## Table of volume per atom and estimated Vickers hardness for crystals of space group Cm that contain phosphorus

I ran PET-OMat-S calculations in UPET for 9 crystals of space group Cm that contain phosphorus, and the table gives the volume per atom and estimated Vickers hardness that came out of them.

```
crystal       volume per atom (Å³)  estimated Vickers hardness (GPa)
Al2GaSbP2                    23.59                              5.96
AlIn2As2P                    26.33                              4.71
In6As5P                      29.11                              4.07
Ga5InSb3P3                   26.14                              4.91
Al4As3P                      22.83                              6.29
Al4InAs2P3                   22.83                              6.04
Al3Ga2InAs5P                 24.06                              5.65
Al2GaAs2P                    22.65                              6.30
Al2Ga3SbAs3P                 24.31                              5.67
```

A larger volume per atom usually goes with a lower estimated Vickers hardness here. The tendency does not hold for Al2Ga3SbAs3P and Al3Ga2InAs5P. The volume per atom of Al2Ga3SbAs3P is 24.31 Å³ and that of Al3Ga2InAs5P is 24.06 Å³, but the estimated Vickers hardness of Al2Ga3SbAs3P, 5.67 GPa, is higher than the 5.65 GPa of Al3Ga2InAs5P. The 5 crystals that contain indium have a mean volume per atom of 25.69 Å³, the others one of 23.34 Å³. The largest volume per atom in the table belongs to In6As5P, at 29.11 Å³, and the smallest to Al2GaAs2P, at 22.65 Å³.